This section collects distance to the site's neighbours and change in volume per atom for 7 point defects in crystals that contain arsenic. All values are my own PBEsol+D3(BJ) results from SIESTA.

| crystal | crystal structure | defect | mean distance to neighbours (Å) | change in volume (%) |
|---|---|---|---|---|
| Al3Ga4SbAs6 | I-4m2 | 16.7% C | 2.1144 | -8.34 |
| In3Sb2As | Imm2 | 16.7% Zn | 2.5464 | -4.30 |
| Ga2AsN | P3m1 | 25% Ge | 2.4105 | -1.01 |
| AlGa3InAs5 | Imm2 | 10% Si | 2.3957 | -0.38 |
| In6Sb5As | P3m1 | 6.67% Sn | 2.7513 | -0.09 |
| In2AsP | P-4m2 | 12.5% Sn | 2.7108 | 1.35 |
| AlGa2Sb2As | Cmc2_1 | 25% Te | 2.7237 | 1.43 |

In6Sb5As with 6.67% Sn has the largest distance to the site's neighbours in the table, at 2.7513 Å, and Al3Ga4SbAs6 with 16.7% C the smallest, at 2.1144 Å. On the whole, the distance to the site's neighbours rises with the change in volume per atom, though not for every pair. AlGa3InAs5 with 10% Si goes against this. Its change in volume per atom is larger than that of In3Sb2As with 16.7% Zn (-0.38 % against -4.30 %), yet its distance to the site's neighbours is smaller (2.3957 Å against 2.5464 Å).